### Calculated gap between filled and empty levels and maximum atomic spin moment of point defects in crystals that contain gallium

The gap between filled and empty levels and maximum atomic spin moment of 11 point defects in crystals that contain gallium were calculated with HSE06 in VASP 6.6.1, and the results are collected in the following table. The calculations were performed on structures relaxed beforehand with r2SCAN.

| crystal | crystal structure | defect | gap between filled and empty levels (eV) | max. spin moment of an atom (μB) |
|---|---|---|---|---|
| Zn3Ga2Se6 | R3 | Ga vacancy (site 1 of 2), cell of 43 atoms | 0.17 | 0.457 |
| GaInS2 | – | Ga vacancy, sheet, cell of 35 atoms | 0.20 | 0.070 |
| MnGa2Se4 | I-4 | Cr-doped, cell of 35 atoms | 1.91 | 4.474 |
| GaAl3N4 | P3m1 | Al vacancy (site 3 of 3), cell of 31 atoms | 1.40 | 0.566 |
| GaInTe2 | I4/mcm | Mn-doped, cell of 32 atoms | 0.00 | 4.820 |
| ScGaN2 | R-3m | Ga vacancy, cell of 27 atoms | 0.00 | 0.308 |
| GaP | zinc blende | W-doped, cell of 32 atoms | 0.00 | 0.729 |
| Zn2GaNO2 | Cmc2_1 | Cd-doped, cell of 36 atoms | 0.84 | 0.318 |
| GaAlN2 | P3m1 | 4.17% Si | 0.00 | 0.197 |
| ScAl2Ga3N6 | Cm | 5.56% C | 2.10 | 0.386 |
| Al5GaAs2P4 | P3m1 | P vacancy (site 4 of 4), cell of 35 atoms | 0.00 | 0.071 |

No clear relation between maximum atomic spin moment and gap between filled and empty levels is apparent in this table.